Shear modulus, mean nearest-neighbour distance and bulk modulus of elemental crystals

We look at the shear modulus, mean nearest-neighbour distance and bulk modulus of 9 elemental crystals. The numbers are calculated, not measured. The method is SCC-DFTB, and the program is DFTB+.

| crystal | structure | shear modulus (GPa) | mean nearest-neighbour distance (Å) | bulk modulus (GPa) |
|---|---|---|---|---|
| Si | R-3 | 62 | 2.37 | 100 |
| Si | diamond | 62 | 2.36 | 98 |
| Si | P6_3/mmc | 62 | 2.36 | 98 |
| Si | C2/m | 56 | 2.35 | 90 |
| Si | Cmcm | 50 | 2.35 | 85 |
| C | P4_32_12 | 516 | 1.57 | 465 |
| C | P6_3/mmc | 568 | 1.54 | 531 |
| C | R-3 | 556 | 1.50 | 511 |
| C | Ia-3 | 588 | 1.47 | 543 |

C (Ia-3) has the highest shear modulus here, 588 GPa. Si (Cmcm) has the lowest, 50 GPa. The bulk modulus and the shear modulus tend to go together. A higher bulk modulus mostly comes with a higher shear modulus. The 4 crystals that contain carbon have a mean shear modulus of 557 GPa. The others have a mean of 58 GPa.